Calculations with r2SCAN in VASP 6.6.1 supplied the maximum atomic spin moment and work function for the 10 films with (111) faces listed here. The crystal structures used here had previously been relaxed with PBE.

\begin{tabular}{lrrrr}
\hline
crystal & crystal structure & film & max. spin moment of an atom (μB) & work function (eV) \\
\hline
Ni3Pd(111) & Cu3Au type & 4.2 Å & 0.836 & 5.0 \\
Ni3Au3Pd2(111) & – & 8 Å, Au at the surface & 0.853 & 5.3 \\
Fe3Pd(111) & Cu3Au type & 6.5 Å & 3.115 & 4.7 \\
CeY2Sn9(111) & – & 8 Å, Y at the surface & 0.975 & 4.0 \\
La2CeSn9(111) & – & 8 Å, La at the surface & 0.952 & 3.9 \\
Ti2In5(111) & – & 8 Å, Ti at the surface & 1.710 & 3.7 \\
CeB6(111) & Pm-3m & 4.8 Å & 0.829 & 4.0 \\
FePd3(111) & Cu3Au type & 9.0 Å & 3.532 & 4.9 \\
Fe3Pt2Os3(111) & – & 9 Å, Os at the surface & 3.036 & 5.6 \\
Fe3Pt(111) & Cu3Au type & 4.3 Å & 3.188 & 4.8 \\
\hline
\end{tabular}

No consistent connection between work function and maximum atomic spin moment can be read from these values.